## Results for point defects in crystals that contain tantalum: maximum shift of a host atom, defect formation energy and density of states near the Fermi level

Listed below are the maximum shift of a host atom, defect formation energy and density of states near the Fermi level of 18 point defects in crystals that contain tantalum. The numbers come from calculations with PBEsol as the method and the unnamed code as the code.

| crystal | crystal structure | defect | max. shift of a host atom (Å) | defect formation energy (eV) | DOS within 0.4 eV of the Fermi level (states/eV per atom) |
|---|---|---|---|---|---|
| Ta3Nb | Fm-3m | Ta vacancy (next to 4 Nb and 4 Ta), cell of 31 atoms | 0.16 | 2.83 | 1.18 |
| TaCo3 | Cu3Au type | Co vacancy, cell of 31 atoms | 0.08 | 2.37 | 1.10 |
| Ta8W | I4/mmm | N interstitial, cell of 28 atoms | 0.37 | -2.66 | 1.01 |
| TaCo6W | P-6m2 | Ta-on-Co antisite (site 2 of 2), cell of 24 atoms | 0.19 | 1.60 | 0.90 |
| Ta5Si3 | P6_3/mcm | Ta vacancy (8-fold site), cell of 31 atoms | 0.11 | 1.97 | 0.67 |
| TiTaC | Imma | Ta interstitial, cell of 25 atoms | 0.73 | 8.05 | 0.56 |
| TaAlCu2 | P4/mmm | Al vacancy, cell of 31 atoms | 0.08 | 1.98 | 0.56 |
| Ta2AgSb3 | P-4m2 | Ag vacancy, cell of 23 atoms | 0.13 | 0.49 | 0.56 |
| Ta5As4 | I4/m | Ta vacancy (12-fold site), cell of 26 atoms | 0.06 | 2.19 | 0.44 |
| TaV2MoC4 | C2/m | Mo vacancy, cell of 31 atoms | 0.11 | 3.17 | 0.43 |
| Ta2Nb2C3 | R3m | Ta interstitial, cell of 29 atoms | 2.18 | 8.45 | 0.39 |
| Ti3TaSi8 | Cm | C interstitial, cell of 25 atoms | 0.26 | 2.48 | 0.37 |
| TiTaCN | R3m | N vacancy, cell of 27 atoms | 0.09 | 2.18 | 0.36 |
| TaNbP2 | Cm | P-on-Ta antisite (site 1 of 3), cell of 36 atoms | 0.08 | 4.17 | 0.33 |
| TaNbAsP | Imm2 | As-on-Ta antisite, cell of 36 atoms | 0.16 | 3.95 | 0.33 |
| BaTa3O6 | R3m | Ta interstitial, cell of 31 atoms | 1.07 | 3.85 | 0.31 |
| TaNbAl6 | Cmmm | Al vacancy (site 1 of 3), −0.75% biaxial strain in the (010) plane, cell of 31 atoms | 0.06 | 2.23 | 0.29 |
| TaAgS3 | Cmcm | Ta-on-Ag antisite, cell of 30 atoms | 0.60 | 1.10 | 0.26 |

Sorting by maximum shift of a host atom does not put the defect formation energy values into any recognisable order. If only the 4 crystals that contain carbon are taken, the mean maximum shift of a host atom is 0.78 Å. For the crystals that remain it is 0.24 Å.

The defects are neutral, and their energies are for atoms exchanged with the pure elements.